The following table holds the mean nearest-neighbour distance, ionisation energy and minimum direct gap of 9 films with (100) faces that contain phosphorus. The values come from calculations in VASP with r2SCAN.

| crystal | crystal structure | film | mean nearest-neighbour distance (Å) | ionisation energy (eV) | minimum direct gap (eV) |
|---|---|---|---|---|---|
| Al5AsP4(100) | Imm2 | 3.9 Å | 2.2928 | 6.2 | 2.710 |
| Al2InP3(100) | Imm2 | 4.0 Å | 2.3206 | 6.1 | 2.603 |
| B3P2N(100) | Imm2 | 9.0 Å | 1.6676 | 5.9 | 1.752 |
| BPS4(100) | I-4 | 10.6 Å | 1.9375 | 5.8 | 2.580 |
| AlInAsP(100) | Pmn2_1 | 8.2 Å | 2.4114 | 5.6 | 1.766 |
| Al3As2P(100) | I-4m2 | 6.0 Å | 2.3914 | 5.6 | 0.801 |
| In5As4P(100) | I-4m2 | 6.4 Å | 2.6080 | 5.2 | 1.185 |
| Ga3Sb2P(100) | Imm2 | 8.3 Å | 2.4436 | 5.0 | 1.181 |
| Ga5As2P3(100) | C2 | 17.5 Å | 2.3959 | 5.0 | 1.391 |

Ordering the crystals by ionisation energy shows that the minimum direct gap is generally larger where the ionisation energy is higher. Compared with Ga5As2P3(100), Al3As2P(100) has a higher ionisation energy (5.6 eV against 5.0 eV) but a minimum direct gap that is smaller (0.801 eV against 1.391 eV). This pair runs against the tendency. The mean ionisation energy is 5.9 eV among the 4 crystals that contain aluminium and 5.4 eV among the others.